Crystals of space group R3m: effective hole mass and minimum direct gap

The table lists the effective hole mass and minimum direct gap of 13 crystals of space group R3m, calculated with r2SCAN+rVV10 in VASP 6.6.1. Structures come from an earlier relaxation with PBEsol. Only the mean atomic mass is not a calculated value. It is derived from the formula.

\begin{tabular}{lrrr}
\hline
crystal & hole mass (mₑ) & minimum direct gap (eV) & mean atomic mass (u) \\
\hline
Cd5Te4Se & 0.21 & 0.84 & 115.1 \\
HgPb3Te4 & 0.41 & 0.93 & 166.6 \\
Mg4HgTe5 & 0.26 & 1.13 & 93.6 \\
Y2Sc2AlN5 & 0.42 & 1.38 & 36.5 \\
TiSiC2 & 1.39 & 1.64 & 25.0 \\
TiSi2N4 & 0.97 & 1.99 & 22.9 \\
Zn5Se2S3 & 0.40 & 2.01 & 58.1 \\
ZnAlInO4 & 1.72 & 2.36 & 38.7 \\
Na2TeBr3Cl3 & 1.46 & 2.61 & 57.7 \\
K2TeBr3Cl3 & 1.49 & 2.63 & 61.3 \\
Rb2TeBr3Cl3 & 1.58 & 2.66 & 71.6 \\
Cs2TeBr3Cl3 & 1.69 & 2.71 & 82.2 \\
Sc3PO7 & 2.89 & 5.59 & 25.3 \\
\hline
\end{tabular}

Across the table the minimum direct gap ranges from 0.84 eV for Cd5Te4Se to 5.59 eV for Sc3PO7. There is a general tendency for the minimum direct gap to be larger in crystals where the effective hole mass is larger. Y2Sc2AlN5 goes against this tendency. Its effective hole mass is larger than that of Zn5Se2S3 (0.42 mₑ against 0.40 mₑ), yet its minimum direct gap is smaller (1.38 eV against 2.01 eV). Likewise, ZnAlInO4 has a larger effective hole mass than K2TeBr3Cl3 (1.72 mₑ against 1.49 mₑ) but a minimum direct gap that is smaller (2.36 eV against 2.63 eV). The minimum direct gap increases step by step down the group: Na2TeBr3Cl3 2.61 eV, K2TeBr3Cl3 2.63 eV, Rb2TeBr3Cl3 2.66 eV, Cs2TeBr3Cl3 2.71 eV.